Table entries give the band gap and effective electron mass for 13 crystals of space group Cm. These values come from r2SCAN calculations carried out in the unnamed plane-wave code.

| crystal | band gap (eV) | electron mass (mₑ) |
|---|---|---|
| Y2HfSiO7 | 5.2 | 0.494 |
| Y2SiGeO7 | 5.1 | 0.485 |
| TaNbAl2O8 | 3.5 | 2.786 |
| Ca5MgSe6 | 3.5 | 0.313 |
| HfTiPb2N4 | 2.3 | 0.469 |
| Mg4Zn2Te3S3 | 1.7 | 0.249 |
| Zn2TeSe | 1.6 | 0.119 |
| Zn3Al3SbAs2Se3 | 1.5 | 0.144 |
| In4Br3Cl | 1.3 | 0.257 |
| AlGa4InAs6 | 1.0 | 0.060 |
| Cd2TeSe | 0.8 | 0.092 |
| B6AsN5 | 0.8 | 0.443 |
| Cu2HgSiSeS3 | 0.6 | 0.152 |

- The band gap ranges from 0.6 eV for Cu2HgSiSeS3 to 5.2 eV for Y2HfSiO7.
- Where the effective electron mass is larger, the band gap is mostly larger too.
- The tendency does not hold for B6AsN5 and Zn2TeSe. Of the two, B6AsN5 has the larger effective electron mass, at 0.443 mₑ compared with 0.119 mₑ. Its band gap, however, is smaller: 0.8 eV compared with 1.6 eV.
- Averaged over the 3 crystals that contain oxygen, the band gap is 4.6 eV. The remaining crystals average 1.5 eV.